**Results for point defects in crystals that contain indium: density of states near the Fermi level and maximum shift of a host atom**

For 11 point defects in crystals that contain indium, density of states near the Fermi level and maximum shift of a host atom were calculated with PBEsol in VASP 6.6.1 and are given in the table.

| crystal | crystal structure | defect | DOS within 0.4 eV of the Fermi level (states/eV per atom) | max. shift of a host atom (Å) |
|---|---|---|---|---|
| GaInSb2 | R3m | Sb interstitial, cell of 29 atoms | 0.154 | 1.585 |
| AlIn3SbN3 | Pmm2 | Sb-on-Al antisite, cell of 32 atoms | 0.150 | 0.495 |
| Al3InC3 | P-6m2 | C vacancy (4-fold site), cell of 27 atoms | 0.191 | 0.286 |
| Sc2InBiN4 | P4/mmm | N vacancy (next to 2 In and 4 Sc), cell of 31 atoms | 0.241 | 0.249 |
| In3Sb2As | P3m1 | Sb-on-In antisite (next to 4 Sb), cell of 24 atoms | 0.161 | 0.169 |
| GaIn2Te3 | P-3m1 | In vacancy, cell of 23 atoms | 0.341 | 0.138 |
| LiIn | CsCl type | Li vacancy, cell of 31 atoms | 0.312 | 0.137 |
| Nb12Al3In | Pmmm | Nb vacancy (site 4 of 5), cell of 31 atoms | 1.127 | 0.118 |
| CaIn | I4/mmm | In-on-Ca antisite (12-fold site), cell of 32 atoms | 0.481 | 0.096 |
| In7Bi | P-6m2 | In vacancy (site 3 of 3), cell of 23 atoms | 0.532 | 0.049 |
| GaInSe2 | P4/mmm | Ga-on-In antisite, cell of 32 atoms | 0.392 | 0.040 |

Where the maximum shift of a host atom was larger, the density of states near the Fermi level was mostly lower. The Nb vacancy in Nb12Al3In and the Ga-on-In antisite in GaInSe2 did not fit the tendency. The Nb vacancy in Nb12Al3In had the larger maximum shift of a host atom, 0.118 Å against 0.040 Å, and still the higher density of states near the Fermi level, 1.127 states/eV per atom against 0.392 states/eV per atom. The 3 crystals that contain antimony had a mean maximum shift of a host atom of 0.750 Å, the others one of 0.139 Å.